**Mean nearest-neighbour distance and work function for a set of films with (111) faces that contain tungsten**

For 9 films with (111) faces that contain tungsten, the mean nearest-neighbour distance and work function were calculated with PBEsol using VASP. The results are given below.

| crystal | crystal structure | film | mean nearest-neighbour distance (Å) | work function (eV) |
|---|---|---|---|---|
| In3W(111) | – | 9 Å, W at the surface | 2.8180 | 4.363 |
| AgW3(111) | Cu3Au type | 6.9 Å | 2.7278 | 5.283 |
| TaW3(111) | – | 7 Å, Ta at the surface | 2.6313 | 3.712 |
| W(111) | bcc | 6.4 Å | 2.6201 | 4.168 |
| TiW3(111) | – | 7 Å, Ti at the surface | 2.6154 | 3.413 |
| Rb2WCl6(111) | Fm-3m | 17.0 Å | 2.6011 | 3.981 |
| Fe3W(111) | Cu3Au type | 6.2 Å | 2.4876 | 5.283 |
| V7W2(111) | – | 8 Å, W at the surface | 2.4440 | 4.206 |
| Co3W2Si4(111) | – | 9 Å, W at the surface | 2.3052 | 4.358 |

In these data, the work function gives no clear indication of the mean nearest-neighbour distance.